# Films with (010) faces and their ionisation energy, band gap and electron affinity

Below are 6 films with (010) faces. The columns give their ionisation energy, band gap and electron affinity. These values come from PW91 calculations in GPAW. The geometry of each crystal was first relaxed with PBE.

\begin{tabular}{lrrrrr}
\hline
crystal & crystal structure & film & ionisation energy (eV) & band gap (eV) & electron affinity (eV) \\
\hline
Mg2TeS(010) & Cm & 10.8 Å & 5.73 & 2.3 & 3.5 \\
MgHf2O5(010) & Cmcm & 10.4 Å & 7.27 & 3.6 & 3.7 \\
Al2GaAs3(010) & – & 12 Å, As at the surface & 5.21 & 1.1 & 4.1 \\
MgBe3O4(010) & Cm & 7.1 Å & 5.84 & 3.9 & 2.0 \\
MgZnCd2Te4(010) & Cm & 6.9 Å & 5.41 & 1.7 & 3.7 \\
MgSiN2(010) & Pna2\_1 & 16.2 Å & 5.52 & 3.0 & 2.5 \\
\hline
\end{tabular}

The band gap mostly falls as the electron affinity grows. A few crystals may break this pattern. An exception: MgHf2O5(010) has an electron affinity of 3.7 eV, above the 3.5 eV of Mg2TeS(010). Its band gap, 3.6 eV, is larger than the 2.3 eV of Mg2TeS(010). The electron affinity ranges from 2.0 eV to 4.1 eV. The low end is MgBe3O4(010). The high end is Al2GaAs3(010).